## Calculation results for crystals of space group R-3m that contain sulfur, elastic constant C44, elastic constant C12, shear modulus and minimum optical phonon frequency

Below are 7 crystals of space group R-3m that contain sulfur. For each, the elastic constant C44, elastic constant C12, shear modulus and minimum optical phonon frequency were calculated. The calculations used PET-OMAD-S in UPET.

| crystal | C44 (GPa) | C12 (GPa) | shear modulus (GPa) | min. optical phonon at Γ (cm⁻¹) |
|---|---|---|---|---|
| In2TeS | 20.87 | 43.2 | 18 | 76.93 |
| TlBiS2 | 28.98 | 23.9 | 22 | 42.19 |
| LiSbS2 | 18.91 | 29.3 | 23 | 54.88 |
| CsBiS2 | 27.00 | 17.9 | 23 | 44.44 |
| KBiS2 | 26.14 | 21.1 | 24 | 73.47 |
| Pb8TeSeS6 | 44.53 | 27.6 | 25 | 21.76 |
| Ge4SeS3 | 60.53 | 37.0 | 36 | -88.27 |

Where the elastic constant C44 is higher, the minimum optical phonon frequency is mostly lower. In2TeS and LiSbS2 break the tendency. With 20.87 GPa, the elastic constant C44 of In2TeS is higher than the 18.91 GPa of LiSbS2. Its minimum optical phonon frequency, 76.93 cm⁻¹, is higher than the 54.88 cm⁻¹ of LiSbS2. A negative entry in the phonon table marks an imaginary frequency. Such a mode means the structure is unstable in this form.